# Table of density and degree of spin polarisation near the Fermi level for crystals with the Heusler structure

The table lists the density and degree of spin polarisation near the Fermi level of 13 crystals with the Heusler structure, calculated with LDA in GPAW. Expect LDA to give slightly smaller volumes than measured and, as a result, slightly higher densities.

| crystal | density (g/cm³) | degree of spin polarisation (%) |
|---|---|---|
| MnFe2Si | 7.87 | 95.4 |
| MnRu2Sn | 11.03 | 91.3 |
| MnGaCo2 | 9.22 | 83.7 |
| MnAlFe2 | 7.54 | 83.0 |
| MnGa2Co | 9.06 | 81.2 |
| CrCo2Ge | 9.12 | 76.8 |
| FeIr2Sn | 15.94 | 72.8 |
| Mn2AuPd | 11.76 | 54.0 |
| MnCrGa2 | 8.23 | 53.3 |
| MnCo2Si | 7.94 | 50.5 |
| MnAlAu2 | 12.99 | 18.7 |
| GaFeCo2 | 9.26 | 13.2 |
| VRuGe2 | 9.08 | 8.9 |

The density does not follow the degree of spin polarisation near the Fermi level in any clear way here. Of all entries, FeIr2Sn has the highest density (15.94 g/cm³) and MnAlFe2 the lowest density (7.54 g/cm³). Mn2AuPd and MnCrGa2 share almost the same degree of spin polarisation near the Fermi level (54.0 % and 53.3 %). The density still differs clearly, 11.76 g/cm³ for Mn2AuPd against 8.23 g/cm³ for MnCrGa2.